For 8 crystals of space group Im-3 that contain antimony we have calculated the maximum zone-centre phonon frequency without LO shift and lattice parameter a with PET-OMat-S, using UPET 0.3.1, and the results are collected in the following table. The mean atomic mass listed in the table follows from the formula of each crystal and does not depend on the calculations.

<table>
<tr><th>crystal</th><th>mean atomic mass (u)</th><th>max. phonon at Γ, no LO shift (cm⁻¹)</th><th>a (Å)</th></tr>
<tr><td>CoSb3</td><td>106.1</td><td>255</td><td>9.11</td></tr>
<tr><td>NaCo4Sb12</td><td>101.2</td><td>240</td><td>9.17</td></tr>
<tr><td>FeSb3</td><td>105.3</td><td>251</td><td>9.19</td></tr>
<tr><td>NiSb3</td><td>106.0</td><td>212</td><td>9.24</td></tr>
<tr><td>NaNi4Sb12</td><td>101.1</td><td>200</td><td>9.29</td></tr>
<tr><td>RhSb3</td><td>117.0</td><td>219</td><td>9.37</td></tr>
<tr><td>CaRu4Sb12</td><td>112.1</td><td>210</td><td>9.39</td></tr>
<tr><td>CaCu4Sb12</td><td>103.3</td><td>165</td><td>9.54</td></tr>
</table>

The maximum zone-centre phonon frequency without LO shift is highest for CoSb3, where it reaches 255 cm⁻¹, and lowest for CaCu4Sb12, where it comes to 165 cm⁻¹. In most cases, a crystal with a higher maximum zone-centre phonon frequency without LO shift has a smaller lattice parameter a, though this should be read as a tendency rather than a strict rule. FeSb3 is one case that doesn't fit. Its maximum zone-centre phonon frequency without LO shift of 251 cm⁻¹ is higher than the 240 cm⁻¹ of NaCo4Sb12. Its lattice parameter a of 9.19 Å is larger than the 9.17 Å of NaCo4Sb12.